Calculated substitution energy and maximum gap near the Fermi level of point defects in crystals that contain selenium

Here we collect 9 point defects in crystals that contain selenium and their substitution energy and maximum gap near the Fermi level. Every value was calculated with PBE+D3(BJ), using GPAW 26.7.0.

| crystal | crystal structure | defect | substitution energy (eV) | max. gap near the Fermi level (eV) |
|---|---|---|---|---|
| WMoSe4 | P-6m2 | Bi-doped, +2.4% biaxial strain in the (0001) plane, cell of 24 atoms | 4.77 | 0.4 |
| HfSeS | P3m1 | Bi-doped, cell of 45 atoms | 4.08 | 0.3 |
| MoSeS | Cm | I-doped, cell of 24 atoms | 1.85 | 0.4 |
| Mo4Te3Se2S3 | Cm | Bi-doped, cell of 24 atoms | 1.15 | 0.2 |
| GaIn3Se2S2 | R3m | Te-doped, cell of 32 atoms | 0.65 | 0.5 |
| WMo3Se4S4 | P3m1 | Ta-doped, cell of 36 atoms | -0.11 | 0.3 |
| Sb2TeSeS | R3m | Sn-doped, cell of 35 atoms | -0.17 | 0.5 |
| WMoSe2S2 | P3m1 | Ta-doped, cell of 24 atoms | -0.66 | 0.5 |
| Sn3Se4S2 | P3m1 | Hf-doped, cell of 36 atoms | -2.38 | 0.3 |

For these crystals, knowing the substitution energy tells you little about the maximum gap near the Fermi level. For the defect energies, atoms are exchanged with the pure elements, and the defects carry no charge.